Worked example: ionisation energy, band gap and electron affinity for films that contain oxygen

The ionisation energy, band gap and electron affinity of 12 films that contain oxygen are given below. These values come from calculations with HSE06@PBE in GPAW. The geometries used here come from an earlier relaxation with LDA.

| crystal | crystal structure | film | ionisation energy (eV) | band gap (eV) | electron affinity (eV) |
|---|---|---|---|---|---|
| Zr2TeSO2(100) | P2_1 | 17.4 Å | 5.77 | 2.1 | 3.7 |
| ZrSO(001) | P2_13 | 11.3 Å | 5.29 | 3.2 | 2.1 |
| Na4Br2O(001) | I4/mmm | 14.5 Å | 5.43 | 3.8 | 1.7 |
| Ba2SnO4(001) | I4/mmm | 6.6 Å | 4.88 | 3.8 | 1.0 |
| Si2N2O(010) | Cmc2_1 | 11.0 Å | 7.48 | 4.6 | 2.8 |
| HfO2(100) | P4_2/nmc | 8.8 Å | 6.22 | 4.9 | 1.3 |
| BaCO3(001) | Pnma | 17.7 Å | 5.49 | 4.9 | 0.6 |
| GeO2(0001) | P3_121 | 11.2 Å | 9.65 | 5.0 | 4.6 |
| MgO(001) | rock salt | 8.3 Å | 6.48 | 5.2 | 1.3 |
| NaCNO(11-20) | R3m | 5.2 Å | 6.92 | 5.7 | 1.2 |
| CaHfO2F2(11-20) | R3m | 3.7 Å | 7.42 | 6.2 | 1.2 |
| Al2O3(0001) | – | 9 Å, Al at the surface | 7.70 | 6.4 | 1.3 |

- The largest band gap in the table belongs to Al2O3(0001), at 6.4 eV. The smallest belongs to Zr2TeSO2(100), at 2.1 eV.
- There is a general trend between the band gap and the ionisation energy. It is not strict, but a larger band gap mostly means a higher ionisation energy.
- An example against the trend is MgO(001) compared with Si2N2O(010). With 5.2 eV against 4.6 eV, MgO(001) has the larger band gap. Its ionisation energy, however, is lower: 6.48 eV against 7.48 eV.
- Likewise, CaHfO2F2(11-20) does not follow the tendency when set beside GeO2(0001). Its band gap of 6.2 eV is larger than the 5.0 eV of GeO2(0001). Its ionisation energy of 7.42 eV is nevertheless lower than the 9.65 eV of GeO2(0001).